Using the unnamed code with PBEsol, we calculated the density, minimum direct gap and volume per atom of 18 crystals of three elements. The table summarizes the values. The mean atomic mass is taken from the formula of each crystal and was not calculated.

```
crystal   structure  density (g/cm³)  mean atomic mass (u)  minimum direct gap (eV)  volume per atom (Å³)
YAl3O6           R3             4.60                  26.6                      5.0                   9.6
Li3PO4       Pmn2_1             2.49                  14.5                      6.1                   9.6
Si5GeN8         I-4             3.91                  23.2                      3.8                   9.9
Ge3SnO8        Pmmm             6.34                  38.7                      1.1                  10.1
GaAl3N4          Pm             4.01                  25.8                      3.5                  10.7
CrSbO3          R3c             6.27                  44.4                      1.4                  11.7
LiNbO3       P2_1/c             4.11                  29.6                      3.4                  12.0
ScAlN2        I-42d             3.39                  25.0                      2.6                  12.2
LiBiO3          R-3             7.04                  52.8                      1.5                  12.5
ScBiO3         Pnma             7.78                  60.4                      2.8                  12.9
WSnO5            Pm             6.69                  54.6                      1.1                  13.6
ZnSiO3         Ibam             3.36                  28.3                      3.6                  14.0
Ga3B2P5         R3m             3.87                  38.6                      0.6                  16.5
Zn2CdS3        Imm2             4.50                  56.6                      1.6                  20.9
Si5Ge6Pb         C2             4.80                  65.3                      0.5                  22.6
InAgS2       Pna2_1             4.99                  71.7                      0.4                  23.9
AlIn3P4          Cm             4.28                  61.9                      1.1                  24.0
CdPbSe2        P3m1             6.05                 119.4                      1.5                  32.8
```

Of the crystals in the table, ScBiO3 has the highest density, at 7.78 g/cm³, and Li3PO4 has the lowest, at 2.49 g/cm³. The density and the mean atomic mass mostly move in the same direction. A crystal with a higher density usually also has a higher mean atomic mass.

One exception: Ge3SnO8 has a higher density than AlIn3P4 (6.34 g/cm³ against 4.28 g/cm³), while the mean atomic mass of Ge3SnO8 is lower (38.7 u against 61.9 u). AlIn3P4 is less dense than Ge3SnO8 even though its atoms are heavier. The reason is that they take up more room, with a volume per atom of 24.0 Å³ against 10.1 Å³. Since density is mean atomic mass divided by volume per atom, the extra volume more than offsets the extra mass. The mean density is 3.55 g/cm³ for the 3 crystals that contain phosphorus, and 5.19 g/cm³ for all the others.